For each of 11 crystals of space group F-43m, the shear modulus, formation energy, mean nearest-neighbour distance and Poisson's ratio were calculated with MACE-MPA-0, using MACE 0.3.16, and are entered in the table.

```
crystal     shear modulus (GPa)  formation energy (eV/atom)  mean nearest-neighbour distance (Å)  Poisson's ratio
BaSrZrRuO6                 76.3                       -2.65                               2.2013            0.296
TaNiWMo                    43.2                        0.05                               2.7007            0.419
MnNiRuGe                   42.9                       -0.19                               2.5739            0.401
MgZnRh4O8                  40.6                       -1.22                               2.0430            0.383
AlNiCu2                    36.2                       -0.27                               2.5005            0.384
ZnCr4FeS8                  32.4                       -0.64                               2.3480            0.293
TiAgRhRu                   30.4                       -0.09                               2.7074            0.412
Li2InCu                    27.0                       -0.22                               2.7486            0.241
MgCr4CdSe8                 21.4                       -0.65                               2.5663            0.351
CoAg2Sn                    15.9                        0.21                               2.7990            0.425
NaGaCd2                     7.6                       -0.05                               3.0863            0.381
```

Range of shear modulus: from 7.6 GPa for NaGaCd2 up to 76.3 GPa for BaSrZrRuO6. Where the shear modulus is higher, the mean nearest-neighbour distance tends to be smaller. TaNiWMo goes against this: its shear modulus is higher than that of ZnCr4FeS8 (43.2 GPa against 32.4 GPa), yet its mean nearest-neighbour distance of 2.7007 Å is larger than the 2.3480 Å of ZnCr4FeS8. A further case: shear modulus is 42.9 GPa for MnNiRuGe and 36.2 GPa for AlNiCu2, so MnNiRuGe has the higher shear modulus. Even so, the mean nearest-neighbour distance of MnNiRuGe (2.5739 Å) is larger than that of AlNiCu2 (2.5005 Å). Mean shear modulus: 49.9 GPa for the 3 crystals that contain ruthenium, 28.0 GPa for the rest.

Bear in mind that some of these crystals exist only on paper. Calculations like these do not show whether they can be made.